Films that contain potassium: mean nearest-neighbour distance and surface energy

Listed are 11 films that contain potassium. For each, mean nearest-neighbour distance and surface energy were calculated with MACE-MPA-0, using MACE 0.3.16.

| crystal | crystal structure | film | mean nearest-neighbour distance (Å) | surface energy (J/m²) |
|---|---|---|---|---|
| KSbO3(11-20) | R-3 | 5.5 Å | 2.0847 | 0.55 |
| KNiS2(001) | C2/c | 7.6 Å | 2.3801 | 0.35 |
| KNdO2(11-20) | R-3m | 5.4 Å | 2.4490 | 1.02 |
| KMnP(100) | P4/nmm | 7.6 Å | 2.5822 | 0.60 |
| KEuAl2Au2(010) | Cm | 4.9 Å | 2.7949 | 0.39 |
| K2Pb2SbP(11-20) | P3m1 | 4.4 Å | 2.9721 | 0.29 |
| KNaSe(100) | Pnma | 8.1 Å | 2.9766 | 0.41 |
| K2SnTe3(001) | Cmce | 13.3 Å | 3.0456 | 0.13 |
| KCdSb(100) | P4/nmm | 4.8 Å | 3.1009 | 0.35 |
| KHg2(110) | Imma | 4.5 Å | 3.3436 | 0.22 |
| RbKIBr(110) | P4/mmm | 10.4 Å | 3.5000 | 0.09 |

Surface energy and mean nearest-neighbour distance tend to move in opposite directions across the table. KNaSe(100) and KNiS2(001) do not follow this tendency. The surface energy of KNaSe(100) is higher (0.41 J/m² vs. 0.35 J/m²), yet its mean nearest-neighbour distance is larger than that of KNiS2(001) (2.9766 Å vs. 2.3801 Å). The highest surface energy in the table is that of KNdO2(11-20) (1.02 J/m²), the lowest that of RbKIBr(110) (0.09 J/m²).